## Calculated formation energy, mean nearest-neighbour distance and density of crystals of space group I4/mmm that contain silicon

Here we collect 12 crystals of space group I4/mmm that contain silicon together with their formation energy, mean nearest-neighbour distance and density. Every value was calculated with MACE-MPA-0, using MACE.

| crystal | formation energy (eV/atom) | mean nearest-neighbour distance (Å) | density (g/cm³) |
|---|---|---|---|
| Co2NiSi6 | -0.4605 | 2.3195 | 4.87 |
| ZrTi2Si2 | -0.6767 | 2.5252 | 4.88 |
| Co4RuSi10 | -0.4454 | 2.3378 | 5.11 |
| ZrFe2Si2 | -0.6534 | 2.3902 | 6.17 |
| ZrCo2Si2 | -0.8120 | 2.3742 | 6.49 |
| Ni3PtSi4Ge4 | -0.2816 | 2.4190 | 6.88 |
| YPd2Si2 | -0.9553 | 2.5463 | 6.91 |
| LuMn2Si2 | -0.6583 | 2.4766 | 7.45 |
| W2MoSi6 | -0.4152 | 2.6118 | 8.62 |
| NdAu2Si2 | -0.6201 | 2.6300 | 10.15 |
| LaOs2Si2 | -0.7129 | 2.5901 | 10.51 |
| ErPt2Si2 | -1.0149 | 2.5389 | 11.94 |

The mean nearest-neighbour distance is largest for NdAu2Si2, at 2.6300 Å, and smallest for Co2NiSi6, at 2.3195 Å. If we compare two crystals, the one with the higher density will in most cases also have the larger mean nearest-neighbour distance. One exception: ZrCo2Si2 has a higher density than ZrTi2Si2 (6.49 g/cm³ against 4.88 g/cm³), while its mean nearest-neighbour distance is smaller (2.3742 Å against 2.5252 Å).